On the density, longitudinal speed of sound, bulk modulus and Young's modulus of crystals that contain tellurium

For 12 crystals that contain tellurium I calculated the density, longitudinal speed of sound, bulk modulus and Young's modulus with MACE-MPA-0, using MACE 0.3.16, and the following table sets out the results.

```
crystal,density (g/cm³),longitudinal speed of sound (km/s),bulk modulus (GPa),Young's modulus (GPa)
Hg4Te2SeS (P3m1),7.337,2.8,38.0,36.78
Bi2TeO6 (R-3),7.204,2.4,23.5,34.72
AgTe2Se (I4/mmm),6.949,3.3,50.2,52.29
MgNi2Te3 (P6_322),6.832,3.7,68.1,55.08
CdAu2GeTe4 (Amm2),6.785,2.6,36.1,20.18
LaTeO (Cmce),6.704,3.7,62.6,60.05
CdHgTeS (P-4m2),6.218,3.0,37.9,35.14
LaInTeO (R3m),6.099,3.6,53.5,51.64
La2Te2BrCl (P2_1/c),6.052,3.9,55.7,67.27
LiInTe2 (Fd-3m),5.683,3.1,30.5,43.26
Al3GaGeSb2Te (Cm),4.315,4.4,50.7,61.76
Mg3Te2Se (Imm2),3.567,4.1,40.4,37.96
```

- On the whole, crystals with a higher longitudinal speed of sound also have a higher Young's modulus, though the rule is not strict.
- Compare Mg3Te2Se and AgTe2Se. The longitudinal speed of sound is 4.1 km/s for Mg3Te2Se and 3.3 km/s for AgTe2Se, the Young's modulus 37.96 GPa and 52.29 GPa. Here the crystal with the higher longitudinal speed of sound has the lower Young's modulus, contrary to the trend.
- At one end of the range in longitudinal speed of sound stands Al3GaGeSb2Te with 4.4 km/s, at the other Bi2TeO6 with 2.4 km/s.